For 8 crystals that contain indium, we calculated the minimum direct gap and density with N12, using VASP 6.6.1. The results are collected in the table below. No calculation was needed for the mean atomic mass, which is given by the formula.

```
crystal	minimum direct gap (eV)	density (g/cm³)	mean atomic mass (u)
AlInP2 (I-42d)	1.890	3.83	50.94
AlInAu2O4 (R-3m)	1.718	9.81	74.97
AlGaInN3 (P3m1)	1.035	5.76	42.26
LiIn3P2Te2 (P-4m2)	0.846	4.90	83.57
Ga2In2AsP3 (Pmm2)	0.843	4.85	67.12
NaIn3P2Te2 (P-4m2)	0.548	4.63	85.57
KIn3P2Te2 (P-4m2)	0.474	4.43	87.59
AlGaInAs3 (P3m1)	0.269	4.99	72.72
```

The density does not follow the mean atomic mass in any clear way in this set. The series LiIn3P2Te2 4.90 g/cm³, NaIn3P2Te2 4.63 g/cm³, KIn3P2Te2 4.43 g/cm³ replaces one element by the next heavier member of its group, and the density drops each time.